Outward shift of the neighbours and maximum shift of a host atom of point defects in crystals that contain phosphorus

The table lists outward shift of the neighbours and maximum shift of a host atom for 18 point defects in crystals that contain phosphorus, calculated with r2SCAN in the unnamed plane-wave code.

| crystal | crystal structure | defect | mean outward shift of neighbours (Å) | max. shift of a host atom (Å) |
|---|---|---|---|---|
| Nb2AsP | Imm2 | As vacancy, +2% biaxial strain in the (001) plane, cell of 35 atoms | 0.0 | 0.08 |
| Al2AsP | R3m | P-on-Al antisite (next to 3 As and 1 P), cell of 64 atoms | 0.1 | 0.14 |
| In3AsP2 | P3m1 | As vacancy, cell of 23 atoms | −0.2 | 0.32 |
| AlInP2 | P3m1 | Al vacancy (site 1 of 2), cell of 31 atoms | 0.1 | 0.12 |
| Al3AsP2 | P3m1 | P vacancy (site 1 of 2), cell of 23 atoms | −0.1 | 0.46 |
| CuP2 | P2_1/c | P-on-Cu antisite, cell of 24 atoms | 0.1 | 0.35 |
| Co3Ni3P4 | Pmm2 | P vacancy (next to 4 Co and 3 Ni), cell of 29 atoms | 0.1 | 0.22 |
| BaPtP | P2_13 | Ba vacancy, cell of 23 atoms | 0.0 | 0.18 |
| In6As5P | Cm | In-on-As antisite (site 4 of 5), cell of 36 atoms | 0.1 | 0.14 |
| Ga2AsP | R3m | Ga-on-As antisite, cell of 28 atoms | 0.0 | 0.07 |
| GaP | zinc blende | Ga-on-P antisite, cell of 32 atoms | 0.1 | 0.06 |
| Al2In2P3N | P3m1 | In vacancy (next to 3 N and 1 P), cell of 31 atoms | 0.2 | 0.41 |
| NbPS | Immm | S-on-P antisite, cell of 30 atoms | 0.0 | 0.12 |
| ZnGeP2 | I-42d | Zn vacancy, cell of 39 atoms | −0.2 | 0.16 |
| GaAlP2 | R3m | Ga-on-Al antisite, cell of 28 atoms | 0.0 | 0.02 |
| Ti3Mo3P4C2 | P-3m1 | P-on-C antisite, cell of 48 atoms | 0.1 | 0.16 |
| Ga3AsP2 | P3m1 | Ga vacancy (next to 4 P), cell of 23 atoms | 0.0 | 0.13 |
| Ga6Sb2AsP3 | C2 | As-on-Sb antisite, cell of 48 atoms | −0.1 | 0.14 |

The maximum shift of a host atom of the P vacancy in Al3AsP2, 0.46 Å, is the largest in the table. That of the Ga-on-Al antisite in GaAlP2, 0.02 Å, is the smallest. The data show no clear dependence of maximum shift of a host atom on outward shift of the neighbours.